Values of maximum atomic spin moments for 9 crystals of space group Pmm2 are given below. They were calculated with VASP at the TPSS level. The geometries used here come from a prior PBE relaxation. The mean atomic mass needs no calculation. It is fixed by the formula.

```
crystal      mean atomic mass (u)  max. spin moment of an atom (μB)
Fe2Ni2PdPt3                115.09                               3.2
Fe3CoNi4Pt4                103.46                               3.1
MnNi4Pt2Ru                  97.62                               3.6
MnCoNi4Pt2                  92.35                               3.6
MnFeNi4Pt2                  91.96                               3.6
FeNi6Pt                     75.39                               3.0
Fe3Co5                      57.78                               2.6
Fe3Ni5                      57.62                               2.7
Na4ZnFe3As4                 52.05                               2.6
```

A larger maximum atomic spin moment tends to go with a higher mean atomic mass. This is a tendency, not a strict rule. An exception: MnFeNi4Pt2 has a larger maximum atomic spin moment than Fe3CoNi4Pt4 (3.6 μB against 3.1 μB), yet its mean atomic mass of 91.96 u is lower than the 103.46 u of Fe3CoNi4Pt4. The mean maximum atomic spin moment is 3.6 μB for crystals that contain manganese, of which there are 3. For the rest it is 2.9 μB.